Density, maximum atomic spin moment and mean nearest-neighbour distance across crystals of four elements

The following table gives density, maximum atomic spin moment and mean nearest-neighbour distance for 7 crystals of four elements. The values were obtained from r2SCAN calculations performed with the unnamed code.

<table>
<tr><th>crystal</th><th>structure</th><th>density (g/cm³)</th><th>max. spin moment of an atom (μB)</th><th>mean nearest-neighbour distance (Å)</th></tr>
<tr><td>LaGdPt2Bi2</td><td>P-4m2</td><td>11.44</td><td>7.0</td><td>2.95</td></tr>
<tr><td>LaGd3Pt4Bi4</td><td>P-43m</td><td>11.79</td><td>7.0</td><td>2.92</td></tr>
<tr><td>Mn2Fe4CoPt</td><td>P4/mmm</td><td>9.58</td><td>3.3</td><td>2.51</td></tr>
<tr><td>FeCu2SnSe4</td><td>I-42m</td><td>5.58</td><td>3.3</td><td>2.44</td></tr>
<tr><td>KMnAgCl6</td><td>P312</td><td>2.73</td><td>3.1</td><td>2.43</td></tr>
<tr><td>Sr4MnPdO6</td><td>C2/m</td><td>5.66</td><td>3.1</td><td>2.15</td></tr>
<tr><td>Sr4MnCuO6</td><td>C2/m</td><td>5.34</td><td>2.9</td><td>2.11</td></tr>
</table>

Crystals with a higher density tend to have a larger maximum atomic spin moment as well. The tendency does not hold for Sr4MnPdO6 compared with FeCu2SnSe4. Although the density of Sr4MnPdO6 is higher, 5.66 g/cm³ as opposed to 5.58 g/cm³, its maximum atomic spin moment of 3.1 μB is smaller than the 3.3 μB of FeCu2SnSe4. Averaged over the 3 crystals that contain platinum, the density is 10.94 g/cm³. For the remaining crystals the mean is 4.83 g/cm³.